The following values of the volume per atom and maximum zone-centre phonon frequency without LO shift refer to 13 crystals of the Cu3Au type and were obtained from MACE-MPA-0 calculations performed with MACE.

| crystal | volume per atom (Å³) | max. phonon at Γ, no LO shift (cm⁻¹) |
|---|---|---|
| Li3Pd | 15.0 | 383 |
| TiAl3 | 15.5 | 327 |
| FeNi3 | 11.2 | 268 |
| Co3Ag | 12.6 | 222 |
| Al3In | 18.8 | 219 |
| AlIr3 | 14.4 | 206 |
| FePt3 | 15.0 | 184 |
| YPt3 | 17.8 | 180 |
| Ag3Pd | 17.2 | 162 |
| MgIn3 | 25.1 | 156 |
| NbPt3 | 16.0 | 146 |
| InSn3 | 27.5 | 97 |
| La3In | 32.7 | 87 |

In general, a larger volume per atom goes together with a lower maximum zone-centre phonon frequency without LO shift in this set, although the relation is not strict. The tendency does not hold for TiAl3 and AlIr3. With a volume per atom of 15.5 Å³, TiAl3 exceeds AlIr3 (14.4 Å³) in this respect, but its maximum zone-centre phonon frequency without LO shift of 327 cm⁻¹ is higher than that of AlIr3, which is 206 cm⁻¹. Averaged over the 4 crystals that contain indium, the volume per atom is 26.0 Å³. For the others it is 15.0 Å³.